## Table of band gaps for crystals that contain germanium

Calculations with r2SCAN+rVV10, performed in VASP, provide the band gaps of the 7 crystals that contain germanium tabulated below. All calculations used structures that had previously been relaxed with rVV10. The column for mean atomic mass requires no calculation, since it is determined by the chemical formula.

| crystal | structure | mean atomic mass (u) | band gap (eV) |
|---|---|---|---|
| GeSnO2 | Cmc2_1 | 55.83 | 1.77 |
| ScGe2SbS5 | P3m1 | 52.48 | 0.90 |
| GeSb2Te2Se2 | R3m | 104.18 | 0.44 |
| CdGeSe2 | P-6m2 | 85.75 | 0.00 |
| Si3Ge2SnC2 | P3m1 | 46.53 | 0.00 |
| GaGe2SbTe5 | P3m1 | 108.30 | 0.00 |
| Sc2Ge2Te5 | P-3m1 | 97.02 | 0.79 |

Comparing the columns for band gap and mean atomic mass reveals no consistent trend.